The Fermi velocity and maximum atomic spin moment tabulated here were calculated for 15 crystals of space group Pmmm. The calculations used PBEsol and were run in FLEUR MaX-R8.1. The crystal structures were relaxed beforehand with PBE, a different method from the one used for the values here. The mean atomic mass listed here requires no calculation beyond averaging the atomic masses in the formula.

| crystal | mean atomic mass (u) | mean Fermi velocity (×10⁵ m/s) | max. spin moment of an atom (μB) |
|---|---|---|---|
| CoCuPt2 | 128.16 | 3.33 | 2.05 |
| FeCoPt2 | 126.23 | 2.99 | 2.93 |
| Co2PdPt | 104.84 | 2.84 | 1.95 |
| CoNiPtRu | 103.44 | 2.59 | 1.62 |
| MnPd2Ru | 92.21 | 2.59 | 3.67 |
| Co2NiIr | 92.19 | 2.37 | 1.57 |
| MnCoNiPt | 91.91 | 2.40 | 3.15 |
| Fe2NiPt | 91.37 | 4.08 | 2.78 |
| TiAlCoPt | 82.22 | 3.14 | 0.87 |
| MnCoPd2 | 81.68 | 2.97 | 3.73 |
| CoNiPdRu | 81.28 | 2.48 | 1.85 |
| Co2NiPd | 70.74 | 2.64 | 1.88 |
| MnCoNiRu | 68.41 | 2.26 | 2.47 |
| MnNi3 | 57.75 | 1.95 | 3.08 |
| AlCo2Ni | 50.89 | 1.98 | 1.13 |

At 3.73 μB, the maximum atomic spin moment of MnCoPd2 exceeds that of every other entry, and at 0.87 μB, the maximum atomic spin moment of TiAlCoPt is below all the rest. The mean atomic mass and the maximum atomic spin moment do not appear to be related in any consistent way here.